Calculations with PBE+D3(BJ), performed in Quantum ESPRESSO 7.5, provide the effective hole mass, layer spacing and energy above the bulk of the 7 sheets that contain sulfur tabulated below.

```
crystal             form  hole mass (mₑ)  layer spacing (Å)  energy above the bulk (J/m²)
Bi2S2O          2 layers            0.11            13.8738                           0.7
CaBiS2F         2 layers            0.09            13.7487                           0.7
Al2Cu2Bi2S3Cl8  2 layers            0.31            11.6350                           0.2
In2SeS          3 layers            2.09             8.2205                           0.3
SnS2            2 layers            0.45             5.8382                           0.3
GeSn3S8         2 layers            0.41             5.8063                           0.3
GeSnS4          2 layers            0.51             5.7798                           0.3
```

Among the entries, Bi2S2O has the largest layer spacing, at 13.8738 Å, and GeSnS4 has the smallest layer spacing, at 5.7798 Å. In general, the layer spacing is smaller where the effective hole mass is larger. Against this tendency, In2SeS has a larger effective hole mass than GeSn3S8 (2.09 mₑ and 0.41 mₑ) but a larger layer spacing (8.2205 Å and 5.8063 Å). For the rest of the table the mean layer spacing is 6.4112 Å, whereas for the 3 crystals that contain bismuth it is 13.0858 Å.